Calculated change in volume per atom and distance to the site's neighbours are given here for 8 point defects in crystals that contain tantalum. The method is PET-OMat-S, and the program is UPET.

| crystal | crystal structure | defect | change in volume (%) | mean distance to neighbours (Å) |
|---|---|---|---|---|
| ZrTa2C3 | C2/m | 16.7% Sc | -0.3 | 2.3061 |
| Ta2Mo2CN3 | P3m1 | 12.5% W | 0.2 | 2.2004 |
| Ta2O5 | Cmmm | 5% N | 0.3 | 2.0317 |
| Ta2Nb4C3 | Cm | Sn-doped, cell of 27 atoms | 0.7 | 2.4466 |
| TaV2 | cubic Laves | 12.5% Sc | 1.0 | 3.0300 |
| TaNbAl6 | C2/m | Hg-doped, cell of 24 atoms | 1.5 | 2.8798 |
| TaNbSi2C4 | P3m1 | Bi-doped, cell of 32 atoms | 4.1 | 2.3153 |
| TaHg3 | Cu3Au type | 16.7% Pb | 4.8 | 3.1126 |

The change in volume per atom is largest for TaHg3 with 16.7% Pb (4.8 %). It is smallest for ZrTa2C3 with 16.7% Sc (-0.3 %). Crystals with a larger distance to the site's neighbours mostly have a larger change in volume per atom as well. The rule has exceptions. The tendency fails for ZrTa2C3 with 16.7% Sc and Ta2O5 with 5% N. The distance to the site's neighbours is 2.3061 Å for ZrTa2C3 with 16.7% Sc and 2.0317 Å for Ta2O5 with 5% N. The change in volume per atom is -0.3 % for ZrTa2C3 with 16.7% Sc and 0.3 % for Ta2O5 with 5% N, so that of ZrTa2C3 with 16.7% Sc is smaller. The tendency also fails for TaV2 with 12.5% Sc and Bi-doped TaNbSi2C4. TaV2 with 12.5% Sc has the larger distance to the site's neighbours, with 3.0300 Å compared with 2.3153 Å. Its change in volume per atom of 1.0 % is nonetheless smaller than the value of 4.1 % for Bi-doped TaNbSi2C4. The crystals ZrTa2C3 with 16.7% Sc and Bi-doped TaNbSi2C4 have nearly the same distance to the site's neighbours, 2.3061 Å and 2.3153 Å. Their change in volume per atom differs clearly, with -0.3 % for ZrTa2C3 with 16.7% Sc and 4.1 % for Bi-doped TaNbSi2C4.